# Crystals of two elements, effective hole mass, mean nearest-neighbour distance and effective electron mass

For 7 crystals of two elements, the table gives the effective hole mass, mean nearest-neighbour distance and effective electron mass as calculated with SG4 in VASP.

\begin{tabular}{lrrrr}
\hline
crystal & structure & hole mass (mₑ) & mean nearest-neighbour distance (Å) & electron mass (mₑ) \\
\hline
ZnTe & P6\_422 & 0.117 & 2.657 & 0.06 \\
ZnTe & zinc blende & 0.188 & 2.625 & 0.09 \\
Mg2C & antifluorite & 0.328 & 2.346 & 0.25 \\
AlAs & wurtzite & 0.291 & 2.451 & 0.29 \\
Be2C & antifluorite & 0.293 & 1.865 & 0.29 \\
AlN & wurtzite & 0.673 & 1.887 & 0.29 \\
SiO2 & I-42d & 2.812 & 1.617 & 0.56 \\
\hline
\end{tabular}

A larger effective hole mass generally goes with a smaller mean nearest-neighbour distance. Compare Mg2C with Be2C: the effective hole mass is 0.328 mₑ and 0.293 mₑ, so Mg2C has the larger effective hole mass. The mean nearest-neighbour distance of Mg2C (2.346 Å) is nevertheless larger than that of Be2C (1.865 Å).

The effective hole mass is almost equal for AlAs and Be2C, at 0.291 mₑ and 0.293 mₑ. Their mean nearest-neighbour distance differs clearly: 2.451 Å against 1.865 Å. The largest mean nearest-neighbour distance belongs to ZnTe (P6_422) (2.657 Å), the smallest mean nearest-neighbour distance to SiO2 (1.617 Å).